Results for crystals that contain tantalum: Young's modulus and basal-plane product of resistivity and mean free path

The table lists the Young's modulus and basal-plane product of resistivity and mean free path of 11 crystals that contain tantalum. All values were calculated with r2SCAN in the unnamed plane-wave code.

| crystal | structure | Young's modulus (GPa) | basal-plane product of resistivity and mean free path (×10⁻¹⁶ Ω m²) |
|---|---|---|---|
| Hf2TaC2N | P3m1 | 461.5 | 11.648 |
| Ta3MoC2 | P3m1 | 370.9 | 18.434 |
| TaW2Mo | P4/mmm | 324.9 | 10.673 |
| TaVC | P3m1 | 323.7 | 24.327 |
| TaAlCo2 | P4/mmm | 273.2 | 8.358 |
| TaNbRu2 | P4/mmm | 241.7 | 8.254 |
| TiTaAlRh | P4mm | 220.1 | 12.485 |
| TiTaW2 | P4mm | 187.2 | 5.396 |
| Ta2Nb | CdI2 type | 160.7 | 5.823 |
| Ta2Nb3 | R-3m | 141.1 | 5.606 |
| TaNb2 | I4/mmm | 119.8 | 4.330 |

The Young's modulus and the basal-plane product of resistivity and mean free path tend to rise together. Where the Young's modulus is higher, the basal-plane product of resistivity and mean free path is mostly larger too. Hf2TaC2N does not fit the pattern when set beside TaVC. Its Young's modulus is higher (461.5 GPa against 323.7 GPa). Its basal-plane product of resistivity and mean free path is smaller (11.648 ×10⁻¹⁶ Ω m² against 24.327 ×10⁻¹⁶ Ω m²). Compare TaW2Mo with TaVC. Their values of Young's modulus are close, at 324.9 GPa and 323.7 GPa. Their values of basal-plane product of resistivity and mean free path are not: 10.673 ×10⁻¹⁶ Ω m² and 24.327 ×10⁻¹⁶ Ω m². Among the crystals, 3 contain carbon. Their mean basal-plane product of resistivity and mean free path is 18.136 ×10⁻¹⁶ Ω m², against 7.616 ×10⁻¹⁶ Ω m² for the rest.